## Crystals that contain tin: effective electron mass and minimum direct gap

The table below lists effective electron mass and minimum direct gap for 10 crystals that contain tin, all calculated with HSE06+D3 in VASP.

<table>
<tr><th>crystal</th><th>structure</th><th>electron mass (mₑ)</th><th>minimum direct gap (eV)</th></tr>
<tr><td>SnH9C3Cl</td><td>P2_1/m</td><td>0.6</td><td>6.058</td></tr>
<tr><td>SnH9C3Br</td><td>P2_1/m</td><td>0.6</td><td>5.724</td></tr>
<tr><td>SnH9C3I</td><td>P2_1/m</td><td>0.9</td><td>5.239</td></tr>
<tr><td>FeSn2C6N6</td><td>P-3</td><td>1.7</td><td>4.980</td></tr>
<tr><td>SnH22C16Br6N2F2</td><td>P-1</td><td>2.3</td><td>3.363</td></tr>
<tr><td>SnS2</td><td>P2_1/c</td><td>0.4</td><td>3.054</td></tr>
<tr><td>SnS2</td><td>CdI2 type</td><td>0.4</td><td>2.831</td></tr>
<tr><td>Ga2SnI6</td><td>R3</td><td>0.5</td><td>2.674</td></tr>
<tr><td>SnS2</td><td>P6_3mc</td><td>0.4</td><td>2.537</td></tr>
<tr><td>SnO</td><td>Cmce</td><td>0.3</td><td>2.527</td></tr>
</table>

Between SnO, at 0.3 mₑ, and SnH22C16Br6N2F2, at 2.3 mₑ, lie all other effective electron masses of the table. A larger minimum direct gap goes, on the whole, with a larger effective electron mass. Against the trend, SnH9C3Cl combines a larger minimum direct gap than SnH22C16Br6N2F2 (6.058 eV versus 3.363 eV) with a smaller effective electron mass (0.6 mₑ versus 2.3 mₑ). Among the 5 crystals that contain carbon, the effective electron mass averages 1.2 mₑ. The remaining crystals average 0.4 mₑ.